Calculations with LDA in SIESTA give the formation energy, volume per atom and density shown here. The set holds 10 crystals of space group Pmn2_1. The formula fixes the mean atomic mass. It is not an output of the calculations.

```
crystal,formation energy (eV/atom),mean atomic mass (u),volume per atom (Å³),density (g/cm³)
PtIrSiGe,-0.568,122,14.911,13.6
MgZn2S3,-1.092,42,20.045,3.5
WMoSe4,-0.516,99,20.059,8.2
ZrWSe4,-0.782,98,21.419,7.6
WMoS4,-0.971,68,17.115,6.6
In2SeS,-0.596,85,23.666,6.0
HfWSe4,-0.763,113,21.207,8.9
Li2CdGeO4,-2.027,33,11.264,4.8
NbBiTe4,-0.191,135,30.192,7.4
Ni2SiGe,-0.451,55,12.217,7.4
```

Compare the two ends. PtIrSiGe shows the highest density, 13.6 g/cm³. MgZn2S3 shows the lowest density, 3.5 g/cm³. In most cases, the mean atomic mass is higher when the density is higher. This is a tendency, not a law. Not every crystal fits. WMoSe4 has a higher density than NbBiTe4 (8.2 g/cm³ against 7.4 g/cm³), but a lower mean atomic mass (99 u against 135 u). Why is NbBiTe4 less dense than WMoSe4? Its atoms are heavier, but they take up more room. The volume per atom is 30.192 Å³ for NbBiTe4 and 20.059 Å³ for WMoSe4. Since density is mass over volume per atom, the larger volume decides it.

Measured volumes are usually slightly larger than those from LDA. This makes the calculated densities slightly too high.